Here we look at 16 crystals of space group R3m that contain phosphorus. Their density and lattice parameter a were calculated with PET-OMAD-S+D3(BJ), using UPET, and are given in the table. Only the mean atomic mass is not a calculated result here. It follows from the formula alone.

| crystal | density (g/cm³) | a (Å) | mean atomic mass (u) |
|---|---|---|---|
| AlIn4Sb3P2 | 5.31 | 4.291 | 91 |
| In2AsP | 5.36 | 4.188 | 84 |
| In5SbP4 | 5.19 | 4.185 | 82 |
| GaIn3As3P | 5.48 | 4.146 | 84 |
| Al2SbP | 3.61 | 4.052 | 52 |
| Al4In3As4P3 | 4.31 | 4.033 | 60 |
| Ga3In2P5 | 4.57 | 3.929 | 59 |
| Al3Ga2As3P2 | 3.98 | 3.914 | 51 |
| Ga5As3P2 | 5.03 | 3.900 | 64 |
| Al4AsP3 | 2.79 | 3.871 | 34 |
| AlGa3AsP3 | 4.15 | 3.852 | 50 |
| Ga5AsP4 | 4.54 | 3.839 | 55 |
| Al2Ga3P5 | 3.52 | 3.820 | 42 |
| AlGa4P5 | 3.90 | 3.815 | 46 |
| WPBr | 9.03 | 3.171 | 98 |
| GaBPN | 4.55 | 3.170 | 31 |

WPBr comes out with the highest density in the table, 9.03 g/cm³, while Al4AsP3 has the lowest, 2.79 g/cm³. In general, the density and the mean atomic mass go up together, although not in every case. One case that goes against this is GaBPN compared with Al2SbP. With a density of 4.55 g/cm³ against 3.61 g/cm³, GaBPN has the higher density, but its mean atomic mass of 31 u is lower than the 52 u of Al2SbP. The lower density of Al2SbP comes from the extra space its atoms need. Its volume per atom is 23.75 Å³, while that of GaBPN is 11.44 Å³. This outweighs the heavier atoms of Al2SbP. We split the table into the 8 crystals that contain aluminium and the others. The mean density is 3.95 g/cm³ for the first group and 5.47 g/cm³ for the second. The density is almost the same for Ga3In2P5 (4.57 g/cm³) and GaBPN (4.55 g/cm³), while the mean atomic mass differs clearly: 59 u against 31 u.